## Crystals of two elements and their calculated density and volume per atom

Calculated values of the density and volume per atom for 9 crystals of two elements are summarized below. The calculations used PBE+D3(BJ) as implemented in GPAW. The mean atomic mass is given for reference and follows from the formula, not from the calculations.

```
crystal    structure  mean atomic mass (u)  density (g/cm³)  volume per atom (Å³)
HoSe       rock salt                 122.0            8.480                  23.9
HgSe     zinc blende                 139.8            7.874                  29.5
HgTe     zinc blende                 164.1            7.776                  35.0
HgS      zinc blende                 116.3            7.421                  26.0
SbAs             R3m                  98.3            6.511                  25.1
ZrSe2      CdI2 type                  83.1            5.699                  24.2
MoS2           P-3m1                  53.4            5.252                  16.9
ZnS         wurtzite                  48.7            4.159                  19.4
MgSe     zinc blende                  51.6            3.318                  25.8
```

As a rule, though not without exceptions, the crystals with the higher mean atomic masses also show the higher densities. HgTe runs against this trend. Its mean atomic mass is higher than that of HoSe (164.1 u against 122.0 u), yet its density is lower (7.776 g/cm³ against 8.480 g/cm³). The density of HgTe is below that of HoSe even though the atoms of HgTe are heavier on average. This is explained by the volume per atom of 35.0 Å³ for HgTe, compared with 23.9 Å³ for HoSe, since the density is the mean atomic mass over the volume per atom.